**Band gaps across crystals that contain scandium**

We calculated the band gaps for 10 crystals that contain scandium, using HSE06 in VASP, and collected the results in the table that follows. The geometries used here come from an earlier relaxation with r2SCAN. Unlike the other columns, the mean atomic mass follows from the formula alone.

```
crystal             mean atomic mass (u)  band gap (eV)
ScAlSb2O6 (R3m)                     41.1          4.415
ScTaPb2O6 (Pmm2)                    73.6          3.536
ScInO3 (R32)                        41.6          4.472
ScGa2InSe6 (P-3m1)                  77.3          0.000
ScAlGa3InN6 (R3)                    40.0          2.998
ScSbO3 (R3m)                        42.9          4.672
ScAl2InN4 (P2/m)                    33.7          3.083
Sr2ScNbO6 (Fm-3m)                   40.9          4.285
Sc2TaNbO8 (P2)                      41.0          5.242
Y4ScAs5 (I4/m)                      77.5          0.000
```

If you split the table, the 6 crystals that contain oxygen come to a mean band gap of 4.437 eV, and the rest to 1.520 eV. If you try to line up the mean atomic masses against the band gaps, no clear pattern comes out for these crystals.